**Crystals that contain nitrogen: calculated longitudinal speed of sound and band gap**

Using GFN1-xTB as implemented in tblite, we computed the longitudinal speed of sound and band gap of 10 crystals that contain nitrogen. The table below summarizes these values. The mean atomic mass listed here is fixed by the formula and is therefore not an outcome of the calculations.

\begin{tabular}{lrrrr}
\hline
crystal & structure & longitudinal speed of sound (km/s) & band gap (eV) & mean atomic mass (u) \\
\hline
B6AsN5 & Cm & 12.33 & 2.086 & 17.5 \\
Si2PbN4 & I-42d & 6.05 & 1.284 & 45.6 \\
BN & zinc blende & 15.76 & 9.759 & 12.4 \\
AlB3P2N2 & Cm & 9.88 & 0.838 & 18.7 \\
B4AsPN2 & P1 & 9.27 & 0.000 & 22.1 \\
InB3N4 & P-43m & 8.97 & 3.833 & 25.4 \\
B6P5N & P31m & 11.47 & 2.445 & 19.5 \\
GaB3P2N2 & Cm & 8.43 & 0.896 & 24.0 \\
B4PN3 & P-43m & 13.70 & 4.793 & 14.5 \\
ZrSi4GeN8 & F-43m & 8.41 & 1.958 & 27.7 \\
\hline
\end{tabular}

There is a broad tendency for the mean atomic mass to be lower in crystals whose longitudinal speed of sound is higher. An exception is InB3N4: its longitudinal speed of sound is higher than that of GaB3P2N2 (8.97 km/s against 8.43 km/s), yet its mean atomic mass is higher (25.4 u against 24.0 u). The highest longitudinal speed of sound in the table belongs to BN (15.76 km/s), and the lowest belongs to Si2PbN4 (6.05 km/s).